Below are 11 films with (11-20) faces with their electron affinity, minimum direct gap and mean nearest-neighbour distance. We computed them with PBE+D3, using SIESTA.

| crystal | crystal structure | film | electron affinity (eV) | minimum direct gap (eV) | mean nearest-neighbour distance (Å) |
|---|---|---|---|---|---|
| ZnCdTeSe(11-20) | R3m | 4.3 Å | 3.4 | 2.2 | 2.546 |
| CdHgSeS(11-20) | R3m | 6.4 Å | 4.3 | 1.3 | 2.564 |
| Cd2PI(11-20) | R3m | 4.3 Å | 3.2 | 2.5 | 2.584 |
| MgZn3CdSe5(11-20) | R3m | 6.1 Å | 3.5 | 2.2 | 2.483 |
| CdHgTeS(11-20) | R3m | 4.4 Å | 3.7 | 1.8 | 2.593 |
| NaBiS2(11-20) | R-3m | 4.0 Å | 2.4 | 2.5 | 2.624 |
| MgZnSe2(11-20) | R3m | 4.1 Å | 3.1 | 2.9 | 2.457 |
| MgZnTe2(11-20) | P3m1 | 6.6 Å | 2.9 | 2.6 | 2.685 |
| ZnTe(11-20) | wurtzite | 8.7 Å | 3.0 | 2.3 | 2.634 |
| GaAgBrN(11-20) | R3m | 6.7 Å | 4.8 | 1.0 | 2.147 |
| BaAg2S2(11-20) | P-3m1 | 8.8 Å | 2.7 | 1.3 | 2.664 |

The electron affinity is largest for GaAgBrN(11-20), with 4.8 eV, and smallest for NaBiS2(11-20), with 2.4 eV. The electron affinity and the mean nearest-neighbour distance mostly run against each other: a larger electron affinity usually means a smaller mean nearest-neighbour distance. CdHgTeS(11-20) is an exception. Its electron affinity is larger than that of MgZnSe2(11-20) (3.7 eV against 3.1 eV), but its mean nearest-neighbour distance is larger (2.593 Å against 2.457 Å). CdHgSeS(11-20) and MgZn3CdSe5(11-20) break the trend too. The electron affinity is 4.3 eV for CdHgSeS(11-20) and 3.5 eV for MgZn3CdSe5(11-20), so it is larger for CdHgSeS(11-20). The mean nearest-neighbour distance is 2.564 Å for CdHgSeS(11-20) and 2.483 Å for MgZn3CdSe5(11-20), so CdHgSeS(11-20)'s mean nearest-neighbour distance is larger.